## Crystals of space group R-3c that contain carbon: density and lattice parameter a

Table contents: density and lattice parameter a of 6 crystals of space group R-3c that contain carbon, from PET-OMAD-S calculations performed with UPET. The mean atomic masses listed are formula-based values, not calculation results.

| crystal | density (g/cm³) | mean atomic mass (u) | a (Å) |
|---|---|---|---|
| Zr3C2 | 6.56 | 59.54 | 5.72 |
| CdCO3 | 5.01 | 34.48 | 4.96 |
| BaMgC2O6 | 3.84 | 28.17 | 5.02 |
| ZnCO3 | 4.46 | 25.08 | 4.66 |
| CaCO3 | 2.74 | 20.02 | 5.00 |
| MgCO3 | 3.01 | 16.86 | 4.65 |

Crystals with a larger lattice parameter a tend to have a higher mean atomic mass. For BaMgC2O6 and CdCO3 the trend does not hold: BaMgC2O6 has the larger lattice parameter a (5.02 Å, 4.96 Å for CdCO3), and its mean atomic mass of 28.17 u is lower than the 34.48 u of CdCO3. The lattice parameter a ranges from 4.65 Å for MgCO3 to 5.72 Å for Zr3C2.